**Calculated net spin moments per atom of crystals of space group Cm**

The table below lists the net spin moments per atom of 12 crystals of space group Cm, calculated with LDA in CP2K. The geometries used here come from an earlier relaxation with PBE. The mean atomic mass requires no calculation beyond the formula itself. As a caveat, the calculations do not demonstrate that all of these crystals can be produced. Some of them have so far been described only on paper.

```
crystal     mean atomic mass (u)  net moment per atom (μB)
MnZnTe2                     93.9                     0.000
Na2MnSnTe4                  91.3                     0.460
FeSnBi2O6                   68.9                     0.410
MnSnBi2O6                   68.8                     0.463
Zr2FeSe2S2                  65.8                     0.289
ZnNiSeS                     58.8                     0.000
MnZnSeS                     57.8                     0.000
ZnCrSeS                     57.1                     0.000
Zn4CdCuO6                   44.5                     0.084
FeCoNi4B6                   34.5                     0.054
FeCoNi2B4                   34.4                     0.157
TiVO4                       27.1                     0.167
```

A mean net spin moment per atom of 0.444 μB is found for the 3 crystals that contain tin, compared with 0.083 μB for the remainder. Comparing the mean atomic mass with the net spin moment per atom across the table, no consistent relation emerges.